**Crystals that contain bismuth: density and volume per atom**

In this section we look at 9 crystals that contain bismuth, whose density and volume per atom were calculated with MACE-MPA-0+D3(BJ) in MACE 0.3.16 and are given in the table below. Only the mean atomic mass stands apart from the calculated values, because it is determined by the formula.

| crystal | structure | density (g/cm³) | volume per atom (Å³) | mean atomic mass (u) |
|---|---|---|---|---|
| CuSiBiS | R3m | 6.1 | 22.5 | 83.2 |
| BaBiBrO2 | I4mm | 6.7 | 22.8 | 91.6 |
| BiSbS3 | C2/m | 5.8 | 24.4 | 85.4 |
| LiBiCl4 | C2/m | 3.9 | 25.5 | 59.6 |
| KBiS2 | R-3m | 4.9 | 26.6 | 78.0 |
| BiSb3Te3S3 | Cm | 6.2 | 28.1 | 105.3 |
| NbBiCl8 | P2 | 3.4 | 28.8 | 58.5 |
| Bi2Te2S | R3m | 7.6 | 30.8 | 141.0 |
| Ba2Ca2BiSbS | I4mm | 4.9 | 34.9 | 102.5 |

- The table suggests that the density generally follows the mean atomic mass: crystals whose mean atomic mass is higher mostly have a density that is higher too.
- The tendency does not hold for Ba2Ca2BiSbS and CuSiBiS. With a higher mean atomic mass (102.5 u against 83.2 u), Ba2Ca2BiSbS still has a lower density (4.9 g/cm³ against 6.1 g/cm³).
- Density is the mean atomic mass over the volume per atom, so the heavier atoms of Ba2Ca2BiSbS are outweighed by the space they fill. Each takes up 34.9 Å³, against 22.5 Å³ in CuSiBiS, and this is why Ba2Ca2BiSbS is the less dense crystal.
- The 6 crystals that contain sulfur have a mean density of 5.9 g/cm³, while the remaining ones average 4.7 g/cm³.